# Crystals that contain silver: formation energy and minimum direct gap

The table below lists formation energy and minimum direct gap for 6 crystals that contain silver. These are calculated values, obtained with PBE using VASP.

```
crystal             formation energy (eV/atom)  minimum direct gap (eV)
InAgMo2O8 (I-4)                          -1.63                    0.858
LiAgF2 (Pmn2_1)                          -1.94                    1.662
ScAlAg2O4 (P-3m1)                        -2.08                    2.211
La3AgSiS7 (P6_3)                         -1.61                    2.101
NaAg4I5 (C2/m)                           -0.49                    1.336
Ag3Bi2SbS6 (P-3m1)                       -0.20                    0.783
```

If you compare minimum direct gaps and formation energies, the crystals with the larger minimum direct gaps mostly have the lower formation energies. An example that does not fit is La3AgSiS7 against InAgMo2O8: 2.101 eV against 0.858 eV in minimum direct gap, but -1.61 eV/atom against -1.63 eV/atom in formation energy, so the formation energy of La3AgSiS7 is higher.